### Computed density and mean nearest-neighbour distance for crystals that contain strontium

Below are 11 crystals that contain strontium. The density and mean nearest-neighbour distance in the table come from PBEsol calculations run in VASP. Unlike the other columns, the mean atomic mass comes from the formula, not from the calculations.

```
crystal        structure  density (g/cm³)  mean atomic mass (u)  mean nearest-neighbour distance (Å)
Ba3SrMg2P3Cl3         Cm             3.39                 62.29                                 2.73
Sr2WO4            I4/mmm             7.19                 60.44                                 2.12
SrAlSiH             P3m1             3.24                 35.92                                 2.12
SrCO3               Pnma             3.84                 29.53                                 1.55
NaSrHg2          Heusler             7.72                127.95                                 3.29
SrTaNO2             Ama2             8.06                 62.91                                 2.12
Sr2Cu2SiGe          Pmm2             4.99                 67.17                                 2.66
Sr2ZrNbO6         P4/mmm             5.58                 45.54                                 2.19
Sr3Hf2PbO9         P-3m1             7.60                 64.74                                 2.22
Sr3FeN3           P6_3/m             4.65                 51.53                                 2.11
BaSrNiBiO6         F-43m             7.42                 58.86                                 2.12
```

SrCO3 sits at the low end with a mean nearest-neighbour distance of 1.55 Å, and NaSrHg2 at the high end with 3.29 Å. There is a tendency for the mean nearest-neighbour distance to be larger where the mean atomic mass is higher. Sr2WO4 has a higher mean atomic mass than Sr2ZrNbO6 (60.44 u vs. 45.54 u), yet the mean nearest-neighbour distance of Sr2WO4 is smaller: 2.12 Å vs. 2.19 Å.

Whether every one of these crystals can actually be made is not something these calculations tell you. Some are known only on paper.